We report here the longitudinal speed of sound, Debye temperature and mean nearest-neighbour distance of 17 crystals that contain silicon. Each value comes from a PET-OMat-S calculation run in UPET 0.3.1.

| crystal | structure | longitudinal speed of sound (km/s) | elastic Debye temperature (K) | mean nearest-neighbour distance (Å) |
|---|---|---|---|---|
| TaSi4C5 | Cm | 8.228 | 694.3 | 1.9213 |
| Ti3VSi8 | Amm2 | 7.897 | 642.7 | 2.4859 |
| TiSiC2 | Pm | 8.681 | 634.4 | 1.9374 |
| Si7Sn | Pm | 6.956 | 483.1 | 2.3903 |
| Zr2HfNbSi4 | Pm | 6.360 | 477.5 | 2.5753 |
| Si3P4 | P6_3 | 7.323 | 472.4 | 2.2494 |
| ZrCoSi2 | Pmn2_1 | 6.415 | 461.5 | 2.4503 |
| Co3PdSi3Ge | Pm | 6.155 | 460.4 | 2.3189 |
| Hf2Co4Si3Ge | Amm2 | 5.739 | 437.8 | 2.3628 |
| Co3Mo3Si2Ge2 | Pm | 5.915 | 397.4 | 2.3339 |
| Co2Pd2SiGe | Pm | 5.050 | 336.1 | 2.3581 |
| Si7Sn5 | Cm | 4.913 | 315.1 | 2.4858 |
| HfNi2PtSi4 | Pm | 4.923 | 304.6 | 2.3742 |
| Si7Sn3C2 | Cm | 4.903 | 301.1 | 2.1623 |
| TaNiIr2Si4 | Pm | 4.302 | 215.0 | 2.3711 |
| La2Pt2SiGe | Imm2 | 3.720 | 184.2 | 2.7035 |
| CuAgHgSiTe4 | I-4 | 3.220 | 173.5 | 2.6469 |

The highest Debye temperature in the table belongs to TaSi4C5, at 694.3 K, and the lowest to CuAgHgSiTe4, at 173.5 K. When the crystals are compared pairwise, the one with the higher Debye temperature mostly has the higher longitudinal speed of sound too. An exception is found in TaSi4C5 and TiSiC2. The Debye temperature is 694.3 K for TaSi4C5 and 634.4 K for TiSiC2, so TaSi4C5 has the higher Debye temperature, while its longitudinal speed of sound, 8.228 km/s, is lower than that of TiSiC2, 8.681 km/s. The 3 crystals that contain carbon have a mean Debye temperature of 543.3 K, the others one of 382.9 K.